## Crystals that contain aluminium and their Grüneisen parameter, Young's modulus and entropy at 298 K

Calculations with UPET at the PET-OMAD-S level have now been completed for 7 crystals that contain aluminium, and the table gives their Grüneisen parameter, Young's modulus and entropy at 298 K.

```
crystal            Grüneisen parameter at 300 K  Young's modulus (GPa)  entropy at 298 K (J/(K·mol of atoms))
BaAl4 (Fmmm)                               1.43                  66.74                                     32
Al3GaSb4 (I-42m)                           0.37                  71.80                                     35
Sc2AlN3 (I4/mmm)                           2.33                 393.42                                     15
Al2CoOs (P4/mmm)                           1.75                 299.77                                     24
GaAlN2 (P4/mmm)                            1.95                 410.86                                     15
Al2Ru (I4/mmm)                             1.70                 268.30                                     23
Al2NiMo (Heusler)                          2.00                 134.25                                     28
```

The highest Young's modulus in the table belongs to GaAlN2, at 410.86 GPa, and the lowest to BaAl4, at 66.74 GPa. Looking across the table, entropy at 298 K tends to fall as Young's modulus rises, although the trend is not strict. Against this trend, Al3GaSb4 has a higher Young's modulus than BaAl4 (71.80 GPa and 66.74 GPa), but its entropy at 298 K of 35 J/(K·mol of atoms) is higher than the 32 J/(K·mol of atoms) of BaAl4.